The following table gives mean nearest-neighbour distance and density for 18 crystals of three elements, as calculated by the unnamed code at the PBEsol level. The mean atomic mass is not a calculated result. It follows from the chemical formula.

| crystal | structure | mean atomic mass (u) | mean nearest-neighbour distance (Å) | density (g/cm³) |
|---|---|---|---|---|
| SnPb3Te4 | C2/m | 156.34 | 3.178 | 7.90 |
| Ag2Au6Sn | Imm2 | 168.47 | 2.881 | 16.00 |
| GaIn3Te4 | I-42m | 115.57 | 2.879 | 6.49 |
| ScZnAu6 | P4/mmm | 161.52 | 2.873 | 15.83 |
| MgScAu2 | Heusler | 115.80 | 2.861 | 10.67 |
| AlIn4Sb5 | Cm | 109.51 | 2.759 | 5.44 |
| Ge9Sn4Pb3 | P3m1 | 109.38 | 2.612 | 6.30 |
| TiIr2Mo5 | P-4m2 | 114.01 | 2.522 | 12.58 |
| Co3Ni4Pd | P2/m | 64.75 | 2.425 | 9.78 |
| ZrInN2 | P4/nmm | 58.51 | 2.277 | 7.93 |
| Sr2PdO3 | Immm | 54.94 | 2.153 | 6.19 |
| BaTa3O6 | R3m | 77.62 | 2.113 | 10.57 |
| RuMo2N3 | Cmc2_1 | 55.83 | 2.089 | 9.52 |
| GaIn3N4 | P6_3mc | 58.78 | 2.024 | 6.80 |
| Cs3As5O9 | P31m | 53.96 | 1.965 | 4.04 |
| TiMoN2 | R3m | 42.96 | 1.944 | 6.07 |
| TiV3O8 | C2/m | 27.39 | 1.903 | 4.64 |
| LiVF3 | P6_3/mmc | 22.98 | 1.851 | 2.36 |

Mean nearest-neighbour distance ranges from 1.851 Å for LiVF3 to 3.178 Å for SnPb3Te4. The data show a general tendency for mean atomic mass to increase as mean nearest-neighbour distance increases. One exception: mean nearest-neighbour distance is 2.153 Å for Sr2PdO3 and 2.024 Å for GaIn3N4, while mean atomic mass is 54.94 u for Sr2PdO3 and 58.78 u for GaIn3N4, so the mean atomic mass of Sr2PdO3 is lower despite its larger mean nearest-neighbour distance.